The table below lists the electron affinity, minimum direct gap, mean nearest-neighbour distance and surface energy of 19 films with (110) faces, calculated with PBEsol in GPAW.

```
crystal,crystal structure,film,electron affinity (eV),minimum direct gap (eV),mean nearest-neighbour distance (Å),surface energy (J/m²)
HfC(110),zinc blende,7.1 Å,3.08,0.369,2.102,2.140
ZnO(110),zinc blende,11.3 Å,4.97,1.053,1.930,1.053
SiTe2(110),I-42d,6.7 Å,4.15,1.064,2.421,0.475
ScCuSe2(110),I-42d,6.0 Å,4.24,1.188,2.377,0.383
AlAs(110),zinc blende,10.1 Å,4.66,1.227,2.445,0.818
GaCuS2(110),I-42d,9.4 Å,4.08,1.340,2.249,0.544
CuBr(110),zinc blende,3.9 Å,3.23,1.439,2.343,0.132
CuCl(110),zinc blende,3.8 Å,3.29,1.449,2.210,0.121
Ga2GeS(110),I-42d,4.0 Å,3.79,1.558,2.382,0.498
GaP(110),zinc blende,7.8 Å,4.24,1.734,2.352,0.858
InP(110),zinc blende,4.2 Å,3.70,1.850,2.480,0.576
Ge2N2O(110),Cmc2_1,14.8 Å,4.59,2.169,1.796,1.413
AlN(110),zinc blende,15.5 Å,2.99,2.820,1.872,2.425
LiI(110),rock salt,17.0 Å,2.03,3.734,2.847,0.232
CsBr(110),CsCl type,18.0 Å,1.25,3.987,3.648,0.151
HfSiO4(110),I4_1/amd,7.0 Å,3.59,4.275,1.730,1.372
Na2BrCl(110),P4/mmm,8.7 Å,1.92,4.623,2.831,0.144
LiCl(110),rock salt,9.0 Å,1.54,5.020,2.444,0.388
NaTlGeF6(110),F-43m,11.7 Å,2.37,5.229,1.969,0.226
```

Of the crystals in the table, NaTlGeF6(110) has the largest minimum direct gap (5.229 eV) and HfC(110) the smallest (0.369 eV). On the whole, the electron affinity is smaller where the minimum direct gap is larger. The tendency does not hold for Ge2N2O(110) and HfC(110). The minimum direct gap is 2.169 eV for Ge2N2O(110) and 0.369 eV for HfC(110), but the electron affinity of Ge2N2O(110), 4.59 eV, is larger than the 3.08 eV of HfC(110). Among the 3 crystals that contain chlorine, the minimum direct gap averages 3.697 eV, whereas the remaining crystals average 2.190 eV.